For 16 crystals of space group P-1 that contain nitrogen, the table lists the mean nearest-neighbour distance and formation energy as computed with r2SCAN+D3(BJ). I ran all calculations in the unnamed plane-wave code.

```
crystal	mean nearest-neighbour distance (Å)	formation energy (eV/atom)
HgH4C3I2N	1.559	-0.23
HgH4C3Br2N	1.516	-0.28
C4S3N5	1.427	0.30
H2C9S2I2N2	1.414	0.12
H2C9S2Br2N2	1.390	0.07
H2C9S2N2Cl2	1.370	0.03
Te2H3C4NO	1.365	0.00
PbH22C16Br6N2F2	1.332	-0.36
H3Se2C4NO	1.320	-0.10
HC4NCl	1.318	0.07
SiH22C16Br6N2F2	1.302	-0.37
H2C8SNF3	1.298	-0.38
PtH12C12N2Cl4	1.295	-0.23
H7C14BrN2	1.207	0.04
H7C14N2Cl	1.201	0.02
H7C14N2F	1.183	-0.04
```

No consistent trend links the mean nearest-neighbour distance to the formation energy among these crystals. I find a similar mean nearest-neighbour distance for PbH22C16Br6N2F2 and HC4NCl, 1.332 Å against 1.318 Å, while the formation energy separates them clearly, −0.36 eV/atom against 0.07 eV/atom.